For 15 crystals of three elements, the mean nearest-neighbour distance, density and formation energy were calculated in MACE with MACE-MPA-0+D3(BJ). The results are tabulated here. The column of mean atomic mass comes from the chemical formula alone.

```
crystal           mean atomic mass (u)  mean nearest-neighbour distance (Å)  density (g/cm³)  formation energy (eV/atom)
LaYO3 (P-3m1)                       55                               2.3488              6.2                      −3.689
LaScO3 (P3m1)                       46                               2.1873              5.6                      −3.578
MgTi2O5 (Cmcm)                      25                               1.8949              3.6                      −3.187
AlGaO3 (Pmn2_1)                     29                               1.7500              3.4                      −2.522
SiSn3O8 (Pmmm)                      43                               1.9568              6.3                      −2.036
La2GeI2 (R-3m)                     121                               3.1521              5.6                      −1.497
BeCd3O4 (P3m1)                      51                               1.9785              6.1                      −1.347
TaNbP2 (Pc)                         84                               2.4859              9.3                      −1.022
KBiS2 (R-3m)                        78                               2.9208              4.9                      −0.948
Cd5HgS6 (Pm)                        80                               2.5422              5.2                      −0.601
Ga3In5Se8 (P3m1)                    88                               2.5950              5.2                      −0.521
Ag2ICl (P4mm)                       95                               2.7142              6.3                      −0.457
InBN2 (Pmn2_1)                      38                               1.7212              6.7                      −0.203
Hg3SeS2 (P3m1)                     124                               2.5826              7.6                      −0.198
BeHg4Te5 (Imm2)                    145                               2.6674              7.5                      −0.104
```

InBN2 sits at the bottom in mean nearest-neighbour distance with 1.7212 Å. La2GeI2 sits at the top with 3.1521 Å. Where the mean nearest-neighbour distance is larger, the mean atomic mass is usually higher too. Compare KBiS2 and Hg3SeS2: mean nearest-neighbour distance 2.9208 Å against 2.5826 Å, mean atomic mass 78 u against 124 u. Despite the larger mean nearest-neighbour distance, KBiS2 has the lower mean atomic mass. Ag2ICl (2.7142 Å) and BeHg4Te5 (2.6674 Å) match in mean nearest-neighbour distance. Their mean atomic mass differs: 95 u for Ag2ICl, 145 u for BeHg4Te5.